### Calculated maximum shift of a host atom, defect formation energy and outward shift of the neighbours for silicon vacancies

Below are maximum shift of a host atom, defect formation energy and outward shift of the neighbours of 6 silicon vacancies. They come from PBE+D3(BJ) calculations run in VASP.

```
crystal,crystal structure,defect,max. shift of a host atom (Å),defect formation energy (eV),mean outward shift of neighbours (Å)
ZnSiN2,R3m,"Si vacancy, cell of 27 atoms",0.5,5.37,0.5
SiC,P6_3mc,"Si vacancy (site 2 of 2), cell of 31 atoms",0.3,7.10,0.2
MgSiO3,R3c,"Si vacancy, cell of 39 atoms",0.3,13.30,0.2
Be2SiGeAs4,I-4,"Si vacancy, cell of 39 atoms",0.2,3.54,-0.2
SiSnS4,P-4m2,"Si vacancy, cell of 23 atoms",0.5,5.20,-0.3
SiP2,Pbam,"Si vacancy (site 2 of 2), cell of 47 atoms",2.2,2.15,-0.6
```

The Si vacancy in ZnSiN2 has the largest outward shift of the neighbours in the table, at 0.5 Å. The Si vacancy in SiP2 has the smallest, at -0.6 Å. As a tendency, a larger outward shift of the neighbours goes with a higher defect formation energy. The Si vacancy in ZnSiN2 and the Si vacancy in MgSiO3 go against the tendency. The outward shift of the neighbours is larger for the Si vacancy in ZnSiN2, at 0.5 Å against 0.2 Å. Its defect formation energy is still lower, at 5.37 eV against 13.30 eV. Each defect is neutral. Its energy is given for atoms exchanged with the pure elements.